# Computed formation energy, maximum zone-centre phonon frequency without LO shift, Young's modulus and bulk modulus for a set of crystals that contain indium

What follows is a table of 12 crystals that contain indium together with their formation energy, maximum zone-centre phonon frequency without LO shift, Young's modulus and bulk modulus, each value calculated with PET-OMat-S in UPET.

| crystal | structure | formation energy (eV/atom) | max. phonon at Γ, no LO shift (cm⁻¹) | Young's modulus (GPa) | bulk modulus (GPa) |
|---|---|---|---|---|---|
| Al2In5N7 | C2 | -0.36 | 652 | 177 | 137 |
| ScGaIn3N5 | R3m | -0.37 | 620 | 145 | 128 |
| In6AsN5 | P31m | 0.06 | 533 | 118 | 101 |
| In2Cu3Ag3 | Pmm2 | 0.04 | 188 | 88 | 90 |
| Al2GaIn2P5 | C2 | -0.43 | 420 | 102 | 72 |
| InS | rock salt | -0.41 | 113 | 48 | 53 |
| In3As2P | I-4m2 | -0.23 | 286 | 70 | 51 |
| Ga4InSb3P2 | R3m | -0.18 | 332 | 75 | 51 |
| GaIn2SbAs2 | Imm2 | -0.21 | 231 | 66 | 47 |
| Al3Ga2InSb6 | P3m1 | -0.12 | 307 | 62 | 43 |
| InSnBi | I4mm | 0.04 | 101 | 16 | 43 |
| Al2GaIn2Sb5 | Imm2 | -0.12 | 296 | 58 | 42 |

Of the crystals in the table, Al2In5N7 has the highest maximum zone-centre phonon frequency without LO shift, at 652 cm⁻¹, and InSnBi the lowest maximum zone-centre phonon frequency without LO shift, at 101 cm⁻¹. The two properties tend to move together: where the Young's modulus is higher, the maximum zone-centre phonon frequency without LO shift is usually higher too. A counterexample appears with In2Cu3Ag3 and Al3Ga2InSb6: with 88 GPa against 62 GPa, In2Cu3Ag3 has the higher Young's modulus, and still its maximum zone-centre phonon frequency without LO shift is lower, at 188 cm⁻¹ compared with 307 cm⁻¹. The tendency is broken by GaIn2SbAs2 and Al2GaIn2Sb5 as well, since GaIn2SbAs2 has the higher Young's modulus (66 GPa against 58 GPa) while its maximum zone-centre phonon frequency without LO shift, 231 cm⁻¹, is lower than the 296 cm⁻¹ of Al2GaIn2Sb5. Averaged over the 3 crystals that contain nitrogen, the maximum zone-centre phonon frequency without LO shift is 602 cm⁻¹. For the rest of the table the mean is 253 cm⁻¹.